### Shear modulus and longitudinal speed of sound of crystals of two elements

This screening covered 10 crystals of two elements. Their shear modulus and longitudinal speed of sound were computed with LDA in VASP 6.6.1 and are collected in the table.

| crystal | shear modulus (GPa) | longitudinal speed of sound (km/s) |
|---|---|---|
| OsPb (P2_13) | 27.37 | 3.4 |
| CuI (zinc blende) | 18.42 | 3.6 |
| Ag3Au (Cu3Au type) | 38.70 | 3.9 |
| HgF2 (fluorite) | 21.20 | 3.9 |
| ZnAg3 (Cmmm) | 34.74 | 4.2 |
| SiSn (NiAs type) | 25.05 | 4.3 |
| MgRh (CsCl type) | 67.42 | 5.6 |
| AlNi (CsCl type) | 83.09 | 6.9 |
| WO3 (ReO3 type) | 133.26 | 7.9 |
| NbB2 (P6/mmm) | 229.42 | 9.4 |

In this set, a higher longitudinal speed of sound generally comes with a higher shear modulus, although the relation is not strict. SiSn goes against the trend when set beside Ag3Au. Its longitudinal speed of sound is higher, 4.3 km/s against 3.9 km/s, while its shear modulus is lower, 25.05 GPa against 38.70 GPa. The shear modulus ranges from 18.42 GPa for CuI to 229.42 GPa for NbB2.